# Sheets that contain niobium: calculated work function and density of states near the Fermi level

Gathered in the table are 8 sheets that contain niobium, together with their work function and density of states near the Fermi level as calculated with SIESTA using LDA. Structural relaxation preceded the calculations and was performed with PBE+D3(BJ).

| crystal | form | work function (eV) | DOS within 0.2 eV of the Fermi level (states/eV per atom) |
|---|---|---|---|
| NbMoSe4 | 3 layers | 5.93 | 0.650 |
| NbWSe3S | 2 layers | 5.92 | 0.629 |
| NbSbTe4 | 2 layers | 4.68 | 0.535 |
| NbMo2S6 | single layer | 6.12 | 0.444 |
| Nb5S8 | 2 layers | 6.06 | 0.338 |
| NbWO4 | 2 layers | 7.51 | 0.326 |
| NbSn2Se6 | 2 layers | 5.67 | 0.226 |
| Nb2PdS6 | single layer | 5.73 | 0.166 |

Nb2PdS6 has the lowest density of states near the Fermi level in the table, 0.166 states/eV per atom, whereas that of NbMoSe4, 0.650 states/eV per atom, is the highest. The densities of states near the Fermi level do not follow the work functions in any recognisable way across these crystals.